A table of mean nearest-neighbour distance and density of states near the Fermi level for sheets that contain selenium

For 11 sheets that contain selenium, we calculated the mean nearest-neighbour distance and density of states near the Fermi level using rev-vdW-DF2 as implemented in CP2K, and the results are collected here.

```
crystal                              form  mean nearest-neighbour distance (Å)  DOS within 0.2 eV of the Fermi level (states/eV per atom)
PtMoTe3Se                    single layer                                 2.66                                                      0.839
TaSeS                        single layer                                 2.52                                                      0.800
TaMoTe3Se                    single layer                                 2.68                                                      0.762
TaMoSe4                      single layer                                 2.58                                                      0.579
TaWSeS3                      single layer                                 2.45                                                      0.489
VMo3Te7Se                    single layer                                 2.72                                                      0.382
HfTaSe4                          2 layers                                 2.62                                                      0.370
TaMo3Te7Se                   single layer                                 2.75                                                      0.335
ZrSnTe2Se2                   single layer                                 2.78                                                      0.297
HfSnTe2Se2                   single layer                                 2.77                                                      0.289
GeSb2Se4    parallel, Se over a deeper Se                                 2.81                                                      0.107
```

- Among these crystals, PtMoTe3Se has the highest density of states near the Fermi level (0.839 states/eV per atom) and GeSb2Se4 the lowest (0.107 states/eV per atom).
- Crystals with a larger mean nearest-neighbour distance tend to have a lower density of states near the Fermi level.
- PtMoTe3Se and TaWSeS3 go against this trend: PtMoTe3Se has the larger mean nearest-neighbour distance of the two (2.66 Å against 2.45 Å), yet its density of states near the Fermi level is higher (0.839 states/eV per atom against 0.489 states/eV per atom).